# Single layers: electron affinity, band gap, maximum atomic spin moment and ionisation energy

Below are the electron affinity, band gap, maximum atomic spin moment and ionisation energy of 6 single layers. Each value was computed with WC in GPAW. Structural relaxation preceded the calculations and was done with PBE.

```
crystal    electron affinity (eV)  band gap (eV)  max. spin moment of an atom (μB)  ionisation energy (eV)
MnPtS4                      5.573           0.62                             2.923                     6.2
CrSiS3                      4.965           0.91                             2.736                     5.9
MnPtSe2S2                   5.244           0.39                             2.975                     5.6
CrSiTeS2                    4.642           0.90                             2.788                     5.5
MnPtSe4                     5.073           0.25                             3.033                     5.3
CrSiTe3                     4.512           0.54                             2.880                     5.0
```

In most of the table, where the maximum atomic spin moment is larger, the band gap is smaller. The tendency does not hold for MnPtS4 and CrSiTe3. The maximum atomic spin moment of MnPtS4, 2.923 μB, is larger than that of CrSiTe3, 2.880 μB, but its band gap, 0.62 eV, is larger than the 0.54 eV of CrSiTe3. The mean maximum atomic spin moment is 2.801 μB for the 3 crystals that contain chromium and 2.977 μB for all others.